# Net spin moment per atom outside the frozen 4f shells and formation energy of crystals that contain phosphorus

I calculated the net spin moment per atom outside the frozen 4f shells and formation energy of 9 crystals that contain phosphorus with PBE, using VASP, and the values are collected in the table below. Unlike the other columns, the mean atomic mass needs no calculation. The formula determines it.

```
crystal      structure  mean atomic mass (u)  net moment per atom, without frozen 4f (μB)  formation energy (eV/atom)
Tb2Ni17Si8P       Fmmm                    56                                          0.0                      −0.584
PrCo9P5       P6_3/mmc                    55                                          0.0                      −0.682
DyCo2AsP          Cmcm                    77                                          0.2                      −0.692
Sm2Co12P7          P-6                    58                                          0.2                      −0.782
Dy2Mn6P5        I4/mmm                    62                                          0.0                      −0.794
Er2Co12P7          P-6                    60                                          0.2                      −0.820
TbCoNiP3        I4/mmm                    62                                          0.0                      −0.826
PrHoNi2P4         Immm                    68                                          0.0                      −0.954
Sm2NiAsP      P6_3/mmc                    93                                          0.0                      −1.267
```

I get the highest formation energy for Tb2Ni17Si8P (−0.584 eV/atom) and the lowest formation energy for Sm2NiAsP (−1.267 eV/atom). Where the mean atomic mass is higher, the formation energy is mostly lower. One case that goes against this is DyCo2AsP and Er2Co12P7: DyCo2AsP has the higher mean atomic mass of the two (77 u against 60 u), yet its formation energy of −0.692 eV/atom is higher than the −0.820 eV/atom of Er2Co12P7.